The following table covers 7 crystals that contain potassium. It shows their calculated band gaps, obtained with HSE06@PBE in GPAW 26.7.0. The structures used here were not relaxed with the same method. They had been relaxed with r2SCAN first. The mean atomic mass is listed for reference. It was not computed. It is fixed by the formula.

| crystal | structure | mean atomic mass (u) | band gap (eV) |
|---|---|---|---|
| K2BaMgP2O8 | P-3m1 | 30.70 | 7.32 |
| K3NaSe2O6 | P-3 | 32.85 | 5.81 |
| KIO3 | R3m | 42.80 | 3.49 |
| KIO3 | P1 | 42.80 | 4.01 |
| KNaSe | half-Heusler | 47.02 | 2.88 |
| KTaO3 | Pnma | 53.61 | 3.52 |
| K2PtC2 | P-3m1 | 59.46 | 1.71 |

Now compare mean atomic mass and band gap. Crystals with a higher mean atomic mass mostly have a smaller band gap. This is a tendency, not a strict rule. The trend does not hold for every pair. Compare KTaO3 with KIO3 (R3m). The mean atomic mass of KTaO3 is 53.61 u, that of KIO3 (R3m) is 42.80 u. But the band gap of KTaO3 is larger, at 3.52 eV against 3.49 eV. For K2BaMgP2O8 the band gap is 7.32 eV. No crystal in the table goes above that. For K2PtC2 it is 1.71 eV, and none goes below.